Crystals that contain boron, with calculated minimum direct gap and shear modulus

Listed here are 8 crystals that contain boron together with their minimum direct gap and shear modulus. The values were computed with PBEsol in GPAW.

\begin{tabular}{lrrr}
\hline
crystal & structure & minimum direct gap (eV) & shear modulus (GPa) \\
\hline
NaBS2 & P2\_1/c & 2.01 & 6 \\
BBiO4 & I-4 & 1.40 & 12 \\
NaBH4 & P4\_2/nmc & 6.02 & 13 \\
Al2BSbAs2 & Imm2 & 1.33 & 48 \\
AlB2As3 & Imm2 & 0.63 & 77 \\
B4Sb2AsP & I-42m & 0.75 & 108 \\
B2PN & P3m1 & 0.98 & 192 \\
BN & wurtzite & 8.22 & 390 \\
\hline
\end{tabular}

The largest minimum direct gap in the table is that of BN, at 8.22 eV, and the smallest is that of AlB2As3, at 0.63 eV. In this table the shear modulus and the minimum direct gap show no clear relation. The 3 crystals that contain arsenic have a mean minimum direct gap of 0.90 eV. The others have a mean of 3.73 eV.